Calculated volume per atom and c-axis lattice thermal conductivity at 300 K of crystals of space group R3m

For 8 crystals of space group R3m, the volume per atom and c-axis lattice thermal conductivity at 300 K were calculated with PBEsol, using the unnamed code. The results are given in the table below.

```json
[
  {"crystal": "AlN", "volume per atom (Å³)": 10.479, "c-axis lattice thermal conductivity at 300 K (W/(m K))": 158.4},
  {"crystal": "Ga5As3P2", "volume per atom (Å³)": 21.605, "c-axis lattice thermal conductivity at 300 K (W/(m K))": 23.3},
  {"crystal": "Si3Ge5", "volume per atom (Å³)": 21.684, "c-axis lattice thermal conductivity at 300 K (W/(m K))": 22.6},
  {"crystal": "Al2In3N5", "volume per atom (Å³)": 13.431, "c-axis lattice thermal conductivity at 300 K (W/(m K))": 21.7},
  {"crystal": "InGaZnO4", "volume per atom (Å³)": 11.670, "c-axis lattice thermal conductivity at 300 K (W/(m K))": 16.4},
  {"crystal": "Al2In3As5", "volume per atom (Å³)": 25.964, "c-axis lattice thermal conductivity at 300 K (W/(m K))": 8.9},
  {"crystal": "Cd5Te2Se3", "volume per atom (Å³)": 30.460, "c-axis lattice thermal conductivity at 300 K (W/(m K))": 3.6},
  {"crystal": "MgCd4Te3Se2", "volume per atom (Å³)": 31.428, "c-axis lattice thermal conductivity at 300 K (W/(m K))": 2.9}
]
```

In most cases, a larger volume per atom goes together with a lower c-axis lattice thermal conductivity at 300 K. One exception: Ga5As3P2 has a larger volume per atom than InGaZnO4 (21.605 Å³ against 11.670 Å³), while the c-axis lattice thermal conductivity at 300 K of Ga5As3P2 is higher (23.3 W/(m K) against 16.4 W/(m K)). Of the crystals in the table, MgCd4Te3Se2 has the largest volume per atom, at 31.428 Å³, and AlN has the smallest, at 10.479 Å³.